# Calculated band gaps of crystals that contain sulfur

For 16 crystals that contain sulfur, the band gaps were calculated in the unnamed code at the HSE06 level and are listed in the table. The mean atomic mass is not a calculated result. It follows from the formula.

| crystal | structure | band gap (eV) | mean atomic mass (u) |
|---|---|---|---|
| PbS | rock salt | 0.9 | 119.63 |
| PbS | WC type | 0.5 | 119.63 |
| PbS | zinc blende | 1.3 | 119.63 |
| Tl3AsS4 | Pnma | 2.3 | 102.04 |
| Sn2TeS | P4/mmm | 0.4 | 99.27 |
| SnS | Aem2 | 2.4 | 75.38 |
| NaTlS2 | P-4m2 | 1.7 | 72.87 |
| CdS | Fm-3m | 1.2 | 72.23 |
| CdS | wurtzite | 2.2 | 72.23 |
| BaZrS3 | Pnma | 1.8 | 64.95 |
| CuInS2 | chalcopyrite | 1.3 | 60.62 |
| BaS3 | P-42_1m | 2.5 | 58.38 |
| GaS | R-3m | 2.9 | 50.89 |
| GeS2 | P4_2/nmc | 2.3 | 45.58 |
| ZnS2 | pyrite | 2.5 | 43.17 |
| CaS | rock salt | 3.4 | 36.07 |

At the two ends of the band gap range are CaS, with 3.4 eV, and Sn2TeS, with 0.4 eV. The mean atomic mass and the band gap tend to move in opposite directions: where the mean atomic mass is higher, the band gap is usually smaller.

Tl3AsS4 goes against this tendency. Its mean atomic mass is higher than that of CuInS2 (102.04 u against 60.62 u), yet its band gap is larger (2.3 eV against 1.3 eV). SnS and BaZrS3 also go against the trend: SnS has the higher mean atomic mass (75.38 u against 64.95 u), yet its band gap is larger than that of BaZrS3 (2.4 eV against 1.8 eV). Averaged over the 3 crystals that contain lead, the band gap is 0.9 eV. For the rest it is 2.1 eV.